## The effective electron mass and shear modulus of crystals of three elements

For 8 crystals of three elements, the table gives the effective electron mass and shear modulus as calculated with r2SCAN. The calculations were run in the unnamed plane-wave code.

<table>
<tr><th>crystal</th><th>structure</th><th>electron mass (mₑ)</th><th>shear modulus (GPa)</th></tr>
<tr><td>ZnWN2</td><td>P6_3/mmc</td><td>0.459</td><td>126.28</td></tr>
<tr><td>SiSn5C6</td><td>P31m</td><td>0.167</td><td>106.05</td></tr>
<tr><td>Zn6SnO8</td><td>Fm-3m</td><td>0.231</td><td>63.45</td></tr>
<tr><td>ScIn5N6</td><td>P31m</td><td>0.151</td><td>53.55</td></tr>
<tr><td>ScAuO2</td><td>R-3m</td><td>0.633</td><td>44.33</td></tr>
<tr><td>InAlSb2</td><td>I-42d</td><td>0.062</td><td>27.32</td></tr>
<tr><td>Al2CdTe4</td><td>P-42m</td><td>0.229</td><td>17.42</td></tr>
<tr><td>Cs3RbF4</td><td>Pm-3m</td><td>0.438</td><td>11.18</td></tr>
</table>

Of the crystals in the table, ScAuO2 has the largest effective electron mass, at 0.633 mₑ, and InAlSb2 has the smallest, at 0.062 mₑ. Knowing the shear modulus of a crystal in this set says little about its effective electron mass.